### Results of a calculation of outward shift of the neighbours, density of states near the Fermi level and defect formation energy for point defects in crystals that contain gallium

We calculated the outward shift of the neighbours, density of states near the Fermi level and defect formation energy of 8 point defects in crystals that contain gallium with PBE as implemented in VASP, and the table that follows reports the values obtained.

```json
[
  {"crystal": "GaB5PN5", "crystal structure": "P3m1", "defect": "N-on-P antisite, cell of 48 atoms", "mean outward shift of neighbours (Å)": -0.187, "DOS within 0.4 eV of the Fermi level (states/eV per atom)": 0.01, "defect formation energy (eV)": -2.42},
  {"crystal": "AlGa3AsN3", "crystal structure": "P3m1", "defect": "N-on-As antisite, cell of 32 atoms", "mean outward shift of neighbours (Å)": -0.152, "DOS within 0.4 eV of the Fermi level (states/eV per atom)": 0.10, "defect formation energy (eV)": -1.35},
  {"crystal": "AlGa5P2N4", "crystal structure": "P3m1", "defect": "Ga vacancy (site 1 of 5), cell of 35 atoms", "mean outward shift of neighbours (Å)": -0.181, "DOS within 0.4 eV of the Fermi level (states/eV per atom)": 0.09, "defect formation energy (eV)": -0.12},
  {"crystal": "AlGaAsN", "crystal structure": "R3m", "defect": "N vacancy, cell of 27 atoms", "mean outward shift of neighbours (Å)": -0.172, "DOS within 0.4 eV of the Fermi level (states/eV per atom)": 0.15, "defect formation energy (eV)": 0.51},
  {"crystal": "GaInSbP", "crystal structure": "P3m1", "defect": "In-on-Sb antisite, cell of 36 atoms", "mean outward shift of neighbours (Å)": -0.042, "DOS within 0.4 eV of the Fermi level (states/eV per atom)": 0.20, "defect formation energy (eV)": 0.64},
  {"crystal": "HfGa2Ag", "crystal structure": "P4/mmm", "defect": "Hf-on-Ga antisite, cell of 32 atoms", "mean outward shift of neighbours (Å)": 0.027, "DOS within 0.4 eV of the Fermi level (states/eV per atom)": 0.43, "defect formation energy (eV)": 1.01},
  {"crystal": "Ga4Sb3As", "crystal structure": "P3m1", "defect": "As-on-Ga antisite (site 4 of 4), cell of 32 atoms", "mean outward shift of neighbours (Å)": 0.086, "DOS within 0.4 eV of the Fermi level (states/eV per atom)": 0.10, "defect formation energy (eV)": 1.31},
  {"crystal": "Ga4P3N", "crystal structure": "P-43m", "defect": "N vacancy, cell of 31 atoms", "mean outward shift of neighbours (Å)": 0.224, "DOS within 0.4 eV of the Fermi level (states/eV per atom)": 0.12, "defect formation energy (eV)": 2.00}
]
```

A general tendency emerges from the data, in that a higher defect formation energy is usually found in crystals with a larger outward shift of the neighbours. Not all crystals follow the trend, as the N-on-As antisite in AlGa3AsN3 and the Ga vacancy in AlGa5P2N4 show. The outward shift of the neighbours is larger for the N-on-As antisite in AlGa3AsN3 (-0.152 Å versus -0.181 Å), but the defect formation energy of the N-on-As antisite in AlGa3AsN3, -1.35 eV, is lower than that of the Ga vacancy in AlGa5P2N4, -0.12 eV. Within the table, the N vacancy in Ga4P3N has the highest defect formation energy, at 2.00 eV, while the N-on-P antisite in GaB5PN5 has the lowest, at -2.42 eV. Each defect is taken as neutral, and its energy is counted for atoms exchanged with the pure elements.